Table of ionisation energy and band gap: films with (010) faces

Here we compare 6 films with (010) faces by their ionisation energy and band gap. The values are not measured but calculated, with PBEsol in Quantum ESPRESSO.

| crystal | crystal structure | film | ionisation energy (eV) | band gap (eV) |
|---|---|---|---|---|
| SiGe(010) | Imm2 | 6.5 Å, H-capped | 4.590 | 0.7 |
| Si3Ge(010) | Pmn2_1 | 7.8 Å, H-capped | 4.716 | 1.1 |
| Si5Ge(010) | Imm2 | 11.6 Å, H-capped | 4.553 | 0.8 |
| Mg2ZnO3(010) | Immm | 8.5 Å | 5.053 | 2.5 |
| KClO3(010) | – | 11 Å, O at the surface | 6.751 | 5.1 |
| ZrO2(010) | Pnma | 6.8 Å | 5.770 | 3.5 |

Looking down the column for band gap, we find the largest value for KClO3(010) (5.1 eV) and the smallest for SiGe(010) (0.7 eV). As a rule, though not always, the crystals whose ionisation energy is higher are also those whose band gap is larger.

An exception is SiGe(010): its ionisation energy is higher than that of Si5Ge(010) (4.590 eV against 4.553 eV), yet its band gap is smaller (0.7 eV against 0.8 eV). Averaged over the 3 crystals that contain germanium, the band gap is 0.9 eV. Over the remaining crystals it is 3.7 eV.